## Crystals of space group P-6m2: volume per atom and density

This table covers 10 crystals of space group P-6m2. For each, it gives the volume per atom and density, calculated with PBE in CP2K.

| crystal | volume per atom (Å³) | density (g/cm³) |
|---|---|---|
| TiW2N3 | 10.1 | 12.6 |
| Nb2WCN2 | 10.9 | 10.4 |
| Zr2HfNbN4 | 11.7 | 9.0 |
| TaNbGaCo3 | 13.3 | 10.8 |
| GaInN2 | 13.8 | 6.4 |
| Hf2SO | 14.5 | 11.6 |
| ZrHfSO | 14.8 | 8.9 |
| ScTiInC | 16.7 | 5.5 |
| Mn2SbAs | 19.0 | 6.7 |
| La2Se2S | 35.4 | 4.4 |

The volume per atom is largest for La2Se2S, at 35.4 Å³, and smallest for TiW2N3, at 10.1 Å³. The volume per atom largely runs against the density. Crystals with a higher density mostly show a smaller volume per atom. An exception is Hf2SO. Its density of 11.6 g/cm³ is higher than the 9.0 g/cm³ of Zr2HfNbN4. Its volume per atom of 14.5 Å³ is larger than the 11.7 Å³ of Zr2HfNbN4. Density is mean atomic mass over volume per atom. For Hf2SO, the volume per atom is larger than for Zr2HfNbN4, but the mean atomic mass is also larger, 101.3 u against 63.7 u. The mass wins, and Hf2SO is denser. The 3 crystals that contain sulfur have a mean volume per atom of 21.6 Å³. The others have a mean of 13.6 Å³.